### Calculated density of states near the Fermi level, maximum shift of a host atom and defect formation energy for point defects in crystals that contain antimony

Listed are 10 point defects in crystals that contain antimony with their density of states near the Fermi level, maximum shift of a host atom and defect formation energy, as calculated with r2SCAN in VASP.

| crystal | crystal structure | defect | DOS within 0.4 eV of the Fermi level (states/eV per atom) | max. shift of a host atom (Å) | defect formation energy (eV) |
|---|---|---|---|---|---|
| Al3GaSbN3 | – | Al vacancy (site 3 of 3), sheet, cell of 31 atoms | 0.27 | 0.6 | 7.8 |
| Ga6Bi5Sb | Pmm2 | Ga vacancy (site 4 of 4), cell of 23 atoms | 0.34 | 0.4 | 1.3 |
| SbAs | R3m | As vacancy, cell of 31 atoms | 0.26 | 0.1 | 1.5 |
| La2MnSb4 | P-4m2 | Sb vacancy (site 2 of 3), cell of 27 atoms | 0.38 | 0.1 | 1.3 |
| Mg14AgSb | P-6m2 | Mg vacancy (next to 10 Mg and 2 Sb), cell of 31 atoms | 0.39 | 0.1 | 0.6 |
| AlGa2Sb2P | P3m1 | Sb vacancy (next to 3 Al and 1 Ga), cell of 23 atoms | 0.12 | 0.4 | 3.2 |
| GeSb2Te4 | R-3m | Te-on-Sb antisite, cell of 28 atoms | 0.41 | 0.2 | -0.1 |
| GaSb | I-4m2 | Sb-on-Ga antisite, cell of 32 atoms | 0.38 | 0.3 | 0.2 |
| AlIn2SbP2 | P-3m1 | In vacancy, cell of 23 atoms | 0.33 | 0.4 | 0.6 |
| LiMgSb | half-Heusler | Sb vacancy, cell of 23 atoms | 0.16 | 0.2 | 2.7 |

- In most cases, the density of states near the Fermi level decreases as the defect formation energy increases.
- One exception is the Al vacancy in Al3GaSbN3 compared with the Sb vacancy in LiMgSb: its defect formation energy is higher (7.8 eV against 2.7 eV), but its density of states near the Fermi level is higher (0.27 states/eV per atom against 0.16 states/eV per atom).
- The density of states near the Fermi level ranges from 0.12 states/eV per atom for the Sb vacancy in AlGa2Sb2P to 0.41 states/eV per atom for the Te-on-Sb antisite in GeSb2Te4.
- Averaged over the 3 crystals that contain aluminium, the density of states near the Fermi level is 0.24 states/eV per atom. For the rest it is 0.33 states/eV per atom.

Defect energies are for neutral defects, with atoms exchanged with the pure elements.